**Results on lattice parameter a, minimum optical phonon frequency, density and maximum zone-centre phonon frequency without LO shift for crystals of space group Pm-3n**

For 10 crystals of space group Pm-3n, lattice parameter a, minimum optical phonon frequency, density and maximum zone-centre phonon frequency without LO shift were calculated with UPET 0.3.1 at the PET-OMat-S level, and the results are collected below.

```
crystal  a (Å)  min. optical phonon at Γ (cm⁻¹)  density (g/cm³)  max. phonon at Γ, no LO shift (cm⁻¹)
Ga3Au    5.314                           -37.67            8.988                                207.05
Ta3Ga    5.198                            53.12           14.481                                211.81
Ta3Au    5.234                            60.37           17.131                                219.62
Nb3Au    5.243                            65.62           10.960                                234.81
Zr3Al    5.538                           102.41            5.878                                238.61
OsRe3    4.944                            71.30           20.577                                242.56
TiGe3    5.157                            27.11            6.434                                245.60
PtMo3    5.004                            88.85           12.804                                246.07
V3Au     4.873                            75.87           10.038                                271.12
Mn3Ga    4.530                           119.58            8.377                                302.35
```

The largest lattice parameter a in the table belongs to Zr3Al, at 5.538 Å, and the smallest to Mn3Ga, at 4.530 Å. In general, the lattice parameter a is smaller where the maximum zone-centre phonon frequency without LO shift is higher, with some exceptions.

The trend does not hold for Zr3Al and Ta3Ga. Although Zr3Al has the higher maximum zone-centre phonon frequency without LO shift (238.61 cm⁻¹ against 211.81 cm⁻¹), its lattice parameter a is larger: 5.538 Å against 5.198 Å. For V3Au 4.873 Å, Nb3Au 5.243 Å, Ta3Au 5.234 Å, the lattice parameter a goes up at some steps and down at others as one element moves down its group. Negative values in the phonon frequency table are imaginary frequencies written with a minus sign. A structure with such a frequency is not stable in this form.